**Calculated Debye temperature, Young's modulus and volume per atom for crystals that contain cobalt**

Here are calculated values for 6 crystals that contain cobalt, covering Debye temperature, Young's modulus and volume per atom, obtained with PBEsol using the unnamed plane-wave code.

```
crystal               elastic Debye temperature (K)  Young's modulus (GPa)  volume per atom (Å³)
CoGe2 (fluorite)                             316.77                 112.79                  14.5
Al2Co (antifluorite)                         478.29                 138.37                  14.7
CoSi2 (fluorite)                             545.26                 195.10                  12.5
Al5Co2NiIr2 (P2/m)                           478.35                 267.65                  12.3
Al4CoNiRu2 (I4/mmm)                          561.87                 279.16                  12.4
TiAlCoRu (F-43m)                             574.32                 315.95                  12.8
```

The Debye temperature spans from 316.77 K for CoGe2 up to 574.32 K for TiAlCoRu. There is a general tendency for the Debye temperature to be higher where the Young's modulus is higher, with some exceptions. This does not hold for Al5Co2NiIr2 and CoSi2: the Young's modulus of Al5Co2NiIr2 is higher (267.65 GPa compared with 195.10 GPa), but its Debye temperature is lower, 478.35 K against 545.26 K.